# Summary of minimum direct gap and effective hole mass for crystals that contain antimony

Calculated values of minimum direct gap and effective hole mass are given below for 12 crystals that contain antimony. All were obtained with GLLB-SC in GPAW. All calculations were performed on structures relaxed with r2SCAN.

```
crystal      structure  minimum direct gap (eV)  hole mass (mₑ)
Ge2Sb2Te3S2         Cm                     0.73             0.2
OsSb2             Pnnm                     0.96             0.4
Pb2SbBr           P3m1                     0.97             0.9
B2SbAs             R3m                     1.62             0.2
B3SbAs2           Imm2                     1.78             0.2
K3Sb             Fm-3m                     2.84             0.9
SrCa2Sb2         P-3m1                     3.06             0.5
Cs2AgSbCl6       Fm-3m                     3.37             0.5
Na3SbS4          I-43m                     3.73             1.1
Ta2SbAsO8           P1                     4.16             1.4
Ba2BiSbO6        Fm-3m                     4.26             0.7
Sr2AlSbO6        Fm-3m                     4.89             1.2
```

- The 3 crystals that contain oxygen have a mean effective hole mass of 1.1 mₑ, the others one of 0.5 mₑ.
- A general tendency is seen: as the effective hole mass becomes larger, the minimum direct gap mostly becomes larger too.
- The tendency does not hold for Pb2SbBr compared with SrCa2Sb2. With effective hole mass values of 0.9 mₑ and 0.5 mₑ, their minimum direct gaps are 0.97 eV and 3.06 eV, so the minimum direct gap of Pb2SbBr is smaller.